# Formation energies across crystals that contain platinum

The formation energies below were calculated for 14 crystals that contain platinum with PBEsol, using GPAW 26.7.0. The mean atomic mass column is derived from the formula, not computed.

```
crystal      structure  mean atomic mass (u)  formation energy (eV/atom)
MnCo4Ni2Pt      I4/mmm                 75.39                      0.0145
Fe2PdPt           Pmm2                103.30                     −0.1088
PdPtPb8           C222                195.91                     −0.1312
Ni6PtSn         P4/mmm                 83.24                     −0.1317
LiPtRhBi         F-43m                128.48                     −0.2232
Ga2Cd3Pt3         Pmm2                132.74                     −0.2300
Pt2Sb3        P6_3/mmc                151.09                     −0.3071
PdPtGe2           P4mm                111.69                     −0.4521
Co2PtSi6         P-3m1                 53.50                     −0.5408
Pd7PtSi4          Pmm2                 87.70                     −0.5923
Al4NiPtRu2        R-3m                 70.48                     −0.7647
Lu3NiPt2Bi3       Imm2                177.86                     −0.8710
Lu2Pt2BiSb         R3m                178.47                     −1.0750
Y2Pt2BiSb          R3m                149.79                     −1.1487
```

MnCo4Ni2Pt has the highest formation energy in the table, 0.0145 eV/atom, and Y2Pt2BiSb the lowest formation energy, −1.1487 eV/atom. Across these crystals, formation energy and mean atomic mass do not follow each other in any clear way. The formation energy of PdPtPb8 and of Ni6PtSn is almost equal, −0.1312 eV/atom and −0.1317 eV/atom, yet the mean atomic mass differs clearly, 195.91 u against 83.24 u. The formation energy averages −0.8295 eV/atom among the 4 crystals that contain bismuth and −0.3244 eV/atom among the rest.